Aluminium vacancies: calculated outward shift of the neighbours and maximum shift of a host atom

Calculations with SevenNet at the SevenNet-l3i5 level supply the outward shift of the neighbours and maximum shift of a host atom of the 9 aluminium vacancies assembled in the table.

\begin{tabular}{lrrrr}
\hline
crystal & crystal structure & defect & mean outward shift of neighbours (Å) & max. shift of a host atom (Å) \\
\hline
Al2In2AsP3 & R3m & Al vacancy (next to 3 As and 1 P), cell of 31 atoms & -0.24 & 0.25 \\
InAlSb2 & Cm & Al vacancy (site 1 of 3), cell of 35 atoms & -0.22 & 0.34 \\
AlBAs2 & I2\_12\_12\_1 & Al vacancy (site 2 of 2), cell of 31 atoms & -0.20 & 0.26 \\
AlIn2AsP2 & Imm2 & Al vacancy, cell of 29 atoms & -0.18 & 0.20 \\
TiTaAl4 & Amm2 & Al vacancy (site 2 of 4), cell of 35 atoms & -0.03 & 0.11 \\
TiAlWC & P-6m2 & Al vacancy (next to 6 Al and 6 W), cell of 31 atoms & 0.01 & 0.03 \\
AlGaO3 & Cm & Al vacancy (4-fold site), cell of 29 atoms & 0.17 & 0.23 \\
AlGaIn2O6 & R3 & Al vacancy, cell of 39 atoms & 0.19 & 0.20 \\
Al2CdS4 & spinel & Al vacancy, cell of 27 atoms & 0.22 & 0.83 \\
\hline
\end{tabular}

Knowing the outward shift of the neighbours of a crystal in this set says little about its maximum shift of a host atom, since the two vary without any evident pattern. At one end of the range of outward shifts of the neighbours stands the Al vacancy in Al2CdS4 with 0.22 Å, at the other the Al vacancy in Al2In2AsP3 with −0.24 Å. Averaged over the 3 crystals that contain arsenic, the outward shift of the neighbours is −0.21 Å, while the other crystals average 0.06 Å.